This entry records shear modulus, minimum direct gap and transverse speed of sound of 8 crystals that contain potassium. The values were calculated with rev-vdW-DF2, using CP2K. The mean atomic mass was derived from the formula alone.

| crystal | structure | mean atomic mass (u) | shear modulus (GPa) | minimum direct gap (eV) | transverse speed of sound (km/s) |
|---|---|---|---|---|---|
| K3BaSe2I | P4/mmm | 77.07 | 9.92 | 0.59 | 1.837 |
| K2CuAsCl6 | Fm-3m | 42.94 | 15.00 | 1.48 | 2.284 |
| KSnP | P6_3mc | 62.93 | 18.95 | 0.73 | 2.340 |
| K2Pb2SbP | P3m1 | 107.55 | 12.35 | 0.42 | 1.568 |
| K3BaSe2Br | P4/mmm | 70.35 | 10.71 | 0.60 | 1.939 |
| K3BaSe2Cl | P4/mmm | 64.00 | 11.19 | 0.65 | 2.042 |
| K2Sn2SbP | P3m1 | 78.06 | 15.40 | 0.31 | 2.001 |
| KF | rock salt | 29.05 | 18.80 | 6.04 | 2.725 |

A tendency showed between transverse speed of sound and shear modulus: the two mostly rose together. The comparison of K3BaSe2Br with K2Pb2SbP ran the other way. With 1.939 km/s against 1.568 km/s, K3BaSe2Br had the higher transverse speed of sound, yet its shear modulus of 10.71 GPa was lower than the 12.35 GPa of K2Pb2SbP.

A mean shear modulus of 10.61 GPa was found for the 3 crystals that contain selenium, and of 16.10 GPa for the others. Going down the group in K3BaSe2Cl 11.19 GPa, K3BaSe2Br 10.71 GPa, K3BaSe2I 9.92 GPa, the shear modulus decreased at every step.